**Calculated mean nearest-neighbour distance, electronic permittivity, static permittivity and minimum direct gap of crystals that contain sulfur**

The table lists the mean nearest-neighbour distance, electronic permittivity, static permittivity and minimum direct gap of 15 crystals that contain sulfur, calculated with LDA in VASP.

```
crystal              mean nearest-neighbour distance (Å)  electronic relative permittivity  static relative permittivity  minimum direct gap (eV)
SnS2 (I-42d)                                        2.40                              6.96                         12.21                     1.45
Ag3AuS2 (R32)                                       2.32                             10.05                         14.78                     1.45
Zn2SeS (P-4m2)                                      2.34                              6.77                          9.47                     1.59
Mg4TeSe2S (Amm2)                                    2.52                              4.93                          7.41                     1.63
ZnS (zinc blende)                                   2.30                              6.12                          8.75                     2.13
BaS (NiAs type)                                     3.14                              5.17                         15.02                     2.16
Ca2ZrTiS2O4 (I4mm)                                  2.10                              5.59                         17.29                     2.18
BaS (P6_3/mmc)                                      3.04                              4.07                          8.54                     2.35
Rb2S (antifluorite)                                 3.26                              3.38                          5.91                     2.44
GeS2 (I-42d)                                        2.22                              6.67                          9.96                     2.48
K2S (antifluorite)                                  3.12                              3.24                          5.78                     2.61
Mg3ZnS4 (P3m1)                                      2.37                              4.61                          7.21                     2.65
SiS2 (I-42d)                                        2.13                              5.77                          8.18                     2.71
NaLi3S2 (Fd-3m)                                     2.39                              4.16                         11.05                     3.19
MgS (zinc blende)                                   2.42                              4.15                          6.55                     3.37
```

A higher static permittivity mostly goes with a higher electronic permittivity in these crystals. The trend does not hold for BaS (NiAs type) relative to Zn2SeS: static permittivity 15.02 against 9.47, electronic permittivity 5.17 against 6.77. The crystal with the higher static permittivity thus has the lower electronic permittivity. Comparison of NaLi3S2 with SiS2 gives a further exception. For static permittivity, NaLi3S2 gives 11.05 and SiS2 gives 8.18, so NaLi3S2 has the higher static permittivity. For electronic permittivity, NaLi3S2 gives 4.16 and SiS2 gives 5.77, so the electronic permittivity of NaLi3S2 is lower. The electronic permittivity is highest for Ag3AuS2 and lowest for K2S, at 10.05 and 3.24 respectively. The static permittivity of Ag3AuS2, 14.78, is close to that of BaS (NiAs type), 15.02. Their electronic permittivity differs markedly, 10.05 against 5.17. In the series SiS2 5.77, GeS2 6.67, SnS2 6.96, only one element changes, descending its group, and the electronic permittivity rises at every step.